### Bulk modulus, Young's modulus, Debye temperature and maximum zone-centre phonon frequency without LO shift for crystals of space group Pmmm that contain germanium

Below you will find 11 crystals of space group Pmmm that contain germanium. Their bulk modulus, Young's modulus, Debye temperature and maximum zone-centre phonon frequency without LO shift were computed with PET-OMat-S in UPET 0.3.1.

```
crystal      bulk modulus (GPa)  Young's modulus (GPa)  elastic Debye temperature (K)  max. phonon at Γ, no LO shift (cm⁻¹)
HfSi2GeO8                224.42                  315.9                         696.91                                 916.5
WSi2GeO8                 223.27                  297.7                         668.81                                 909.5
Ta4Si3Ge                 168.20                  199.4                         342.30                                 379.8
Ta2SiGe                  163.85                  190.6                         327.22                                 334.4
Ta3Ge5                   138.00                  163.3                         308.29                                 260.1
Ti2V2Si3Ge               141.62                  132.8                         426.62                                 414.1
V2GeSn                   123.16                  132.8                         341.41                                 321.6
Ti3NbSi2Ge2              127.09                  111.3                         356.81                                 357.0
V2GePb                   110.72                  108.4                         272.04                                 296.6
LiLaGeP2                  62.18                   73.4                         299.88                                 340.7
CsGeI2Cl                  17.61                   22.5                         141.05                                 130.7
```

The highest maximum zone-centre phonon frequency without LO shift in the table belongs to HfSi2GeO8 (916.5 cm⁻¹). The lowest maximum zone-centre phonon frequency without LO shift belongs to CsGeI2Cl (130.7 cm⁻¹). On the whole, a higher maximum zone-centre phonon frequency without LO shift goes with a higher Debye temperature in this table. Expect some exceptions.

An example that breaks the pattern: LiLaGeP2 (maximum zone-centre phonon frequency without LO shift 340.7 cm⁻¹, Debye temperature 299.88 K) and V2GeSn (maximum zone-centre phonon frequency without LO shift 321.6 cm⁻¹, Debye temperature 341.41 K). Although the maximum zone-centre phonon frequency without LO shift of LiLaGeP2 is higher, its Debye temperature is lower. The 6 crystals that contain silicon have a mean maximum zone-centre phonon frequency without LO shift of 551.9 cm⁻¹. For the others the mean is 269.9 cm⁻¹.